# Calculated lattice parameter a and estimated Vickers hardness of crystals of space group P3m1 that contain arsenic

Calculations with MACE-MPA-0+D3(BJ), carried out in MACE 0.3.16, gave the lattice parameter a and estimated Vickers hardness of 11 crystals of space group P3m1 that contain arsenic shown in the table.

```
crystal,a (Å),estimated Vickers hardness (GPa)
GaAlAs2,4.0080,5
Al4SbAs2P,4.0171,5
AlIn2AsP2,4.1068,4
GaInAs2,4.1721,4
Al3AsP2,3.8930,6
Ga6As5N,3.8923,4
AlGaInAs3,4.1111,4
Ga4SbAs2P,4.0376,5
In4SbAs2P,4.3561,3
AlGa2AsP2,3.9085,6
Ga5InAs6,4.0585,5
```

A tendency was seen for the lattice parameter a to be smaller in crystals with a higher estimated Vickers hardness. For Al4SbAs2P and Ga6As5N, the relation was reversed: Al4SbAs2P had the higher estimated Vickers hardness (5 GPa, compared with 4 GPa), yet its lattice parameter a (4.0171 Å) was larger than that of Ga6As5N (3.8923 Å).